## Table of minimum optical phonon frequency, formation energy and maximum zone-centre phonon frequency without LO shift for crystals that contain caesium

Here are 10 crystals that contain caesium. For each I give the minimum optical phonon frequency, formation energy and maximum zone-centre phonon frequency without LO shift as I calculated them at the PBEsol level with GPAW.

<table>
<tr><th>crystal</th><th>structure</th><th>min. optical phonon at Γ (cm⁻¹)</th><th>formation energy (eV/atom)</th><th>max. phonon at Γ, no LO shift (cm⁻¹)</th></tr>
<tr><td>CsGeI2Cl</td><td>P4/mmm</td><td>-133</td><td>-1.14</td><td>79.15</td></tr>
<tr><td>CsRbPb2I6</td><td>P4/mmm</td><td>-30</td><td>-1.15</td><td>119.45</td></tr>
<tr><td>CsNa2Bi</td><td>Heusler</td><td>53</td><td>-0.37</td><td>124.62</td></tr>
<tr><td>CsYSe2</td><td>R-3m</td><td>58</td><td>-1.76</td><td>203.64</td></tr>
<tr><td>CsNaSe</td><td>P4/nmm</td><td>-84</td><td>-0.80</td><td>204.74</td></tr>
<tr><td>Cs2TeCl6</td><td>Fm-3m</td><td>45</td><td>-1.41</td><td>280.21</td></tr>
<tr><td>CsKPtF6</td><td>F-43m</td><td>32</td><td>-2.16</td><td>570.59</td></tr>
<tr><td>CsKHfF6</td><td>P3m1</td><td>-42</td><td>-3.41</td><td>584.66</td></tr>
<tr><td>CsKNiF6</td><td>F-43m</td><td>58</td><td>-2.21</td><td>633.72</td></tr>
<tr><td>Cs2TaNbO6</td><td>P4/mmm</td><td>-359</td><td>-2.42</td><td>665.76</td></tr>
</table>

There is a loose tendency for crystals with a higher maximum zone-centre phonon frequency without LO shift to have a lower formation energy. An exception I noticed is CsNa2Bi: its maximum zone-centre phonon frequency without LO shift of 124.62 cm⁻¹ is above the 79.15 cm⁻¹ of CsGeI2Cl, but its formation energy, -0.37 eV/atom, is higher than the -1.14 eV/atom I get for CsGeI2Cl. The 3 crystals that contain fluorine have a mean formation energy of -2.59 eV/atom. For the others it is -1.29 eV/atom.

If you see a negative frequency in the table, please read it as an imaginary one. I take that as a sign that the structure is not stable in this form.